### Lattice parameter a, elastic constant C44 and shear modulus in crystals with the fcc structure

Here we look at 6 crystals with the fcc structure. The table shows their lattice parameter a, elastic constant C44 and shear modulus. We calculated these values with RPBE, using the unnamed code.

| crystal | a (Å) | C44 (GPa) | shear modulus (GPa) |
|---|---|---|---|
| Ru | 3.829 | 240 | 182.70 |
| Co | 3.554 | 130 | 93.15 |
| Ni | 3.553 | 122 | 90.47 |
| Cu | 3.671 | 73 | 47.26 |
| Pd | 3.981 | 57 | 38.69 |
| Au | 4.198 | 22 | 15.76 |

Here the two orders agree completely. Each crystal takes the same place when sorted by elastic constant C44 as when sorted by shear modulus. Let us start with the shear modulus. Ru has the highest shear modulus in the table, at 182.70 GPa. Au has the lowest, at 15.76 GPa.